### Values of longitudinal speed of sound and minimum optical phonon frequency calculated for crystals of space group I4/mmm

The table lists the longitudinal speed of sound and minimum optical phonon frequency of 10 crystals of space group I4/mmm, calculated with PET-MAD-S 1.6 in UPET 0.3.1.

```
crystal   longitudinal speed of sound (km/s)  min. optical phonon at Γ (cm⁻¹)
YNi2Si2                                  6.3                           166.37
Nb2VCN2                                  7.4                           107.09
Ti4AlSi3                                 6.5                            92.27
Ta3Nb2                                   3.4                            72.44
Ta2Mo5                                   5.0                            71.98
CuAgSn                                   3.3                            62.19
K2Na3F5                                  5.2                            60.63
In3AsP2                                  4.5                            45.30
PtBi2                                    1.9                            22.90
ScZn4                                    4.3                            22.74
```

No crystal in the table exceeds YNi2Si2 in minimum optical phonon frequency, at 166.37 cm⁻¹, and none falls below ScZn4, at 22.74 cm⁻¹. Crystals with a higher minimum optical phonon frequency tend to have a higher longitudinal speed of sound as well. Compared with K2Na3F5, Ta3Nb2 has a higher minimum optical phonon frequency (72.44 cm⁻¹ against 60.63 cm⁻¹) but a lower longitudinal speed of sound (3.4 km/s against 5.2 km/s), contrary to the trend. With a minimum optical phonon frequency of 22.90 cm⁻¹, PtBi2 nearly matches ScZn4 at 22.74 cm⁻¹, yet the longitudinal speed of sound differs markedly, 1.9 km/s against 4.3 km/s.